## Density of states near the Fermi level and Fermi velocity for a set of crystals of the Cu3Au type

The table lists the density of states near the Fermi level and Fermi velocity of 10 crystals of the Cu3Au type, calculated with WC in Quantum ESPRESSO. The crystal structures had been relaxed beforehand with PBEsol. The mean atomic mass in the table is taken from the chemical formula, not from the calculations.

| crystal | DOS within 0.2 eV of the Fermi level (states/eV per atom) | mean Fermi velocity (×10⁵ m/s) | mean atomic mass (u) |
|---|---|---|---|
| MnNi3 | 1.049 | 2.3 | 57.8 |
| CoNi3 | 1.489 | 2.4 | 58.8 |
| Fe3Ni | 1.372 | 2.6 | 56.6 |
| Fe3Pt | 1.098 | 3.2 | 90.7 |
| Fe3Au | 0.949 | 3.7 | 91.1 |
| AuPt3 | 1.038 | 4.1 | 195.6 |
| Al3Rh | 0.313 | 6.2 | 46.0 |
| Cu3Au | 0.294 | 8.4 | 96.9 |
| Ag3Au | 0.307 | 10.7 | 130.1 |
| MgAg3 | 0.283 | 12.7 | 87.0 |

The density of states near the Fermi level ranges from 0.283 states/eV per atom for MgAg3 to 1.489 states/eV per atom for CoNi3. Across the table, the Fermi velocity generally falls as the density of states near the Fermi level rises. The tendency does not hold for Fe3Ni and MnNi3. Although Fe3Ni has the higher density of states near the Fermi level, 1.372 states/eV per atom compared with 1.049 states/eV per atom, its Fermi velocity of 2.6 ×10⁵ m/s is higher than the 2.3 ×10⁵ m/s of MnNi3. The density of states near the Fermi level of Al3Rh (0.313 states/eV per atom) is close to that of Ag3Au (0.307 states/eV per atom), whereas the Fermi velocity differs markedly, at 6.2 ×10⁵ m/s and 10.7 ×10⁵ m/s.